**Crystals of space group R3m: density, Fermi velocity and volume per atom**

We calculated the density, Fermi velocity and volume per atom for 10 crystals of space group R3m, using r2SCAN in the unnamed code, and collected the results in the table that follows. Unlike the other columns, the mean atomic mass follows from the formula alone.

| crystal | density (g/cm³) | mean Fermi velocity (×10⁵ m/s) | volume per atom (Å³) | mean atomic mass (u) |
|---|---|---|---|---|
| TiVSiC | 4.720 | 2.9 | 12.216 | 35 |
| TiMoN2 | 5.939 | 2.6 | 12.012 | 43 |
| ZrTiSi | 4.726 | 2.5 | 19.580 | 56 |
| ZrNbSiN | 6.362 | 3.7 | 14.761 | 57 |
| ZrTaSiC | 8.632 | 4.0 | 15.018 | 78 |
| NbTeS | 5.777 | 1.8 | 24.200 | 84 |
| Cd2BiCl | 5.576 | 3.7 | 34.934 | 117 |
| GePb2C | 8.226 | 8.4 | 25.186 | 125 |
| Hf2GeSn | 10.160 | 4.9 | 22.404 | 137 |
| InAuTe2 | 6.908 | 4.1 | 34.075 | 142 |

There is a tendency here: where the volume per atom is larger, the mean atomic mass is usually higher too. Compare Cd2BiCl with Hf2GeSn. The volume per atom is larger for Cd2BiCl (34.934 Å³ against 22.404 Å³), but the mean atomic mass of Cd2BiCl is lower (117 u against 137 u). Keep in mind that the calculations say nothing about whether each crystal can be made, and some of these exist only on paper.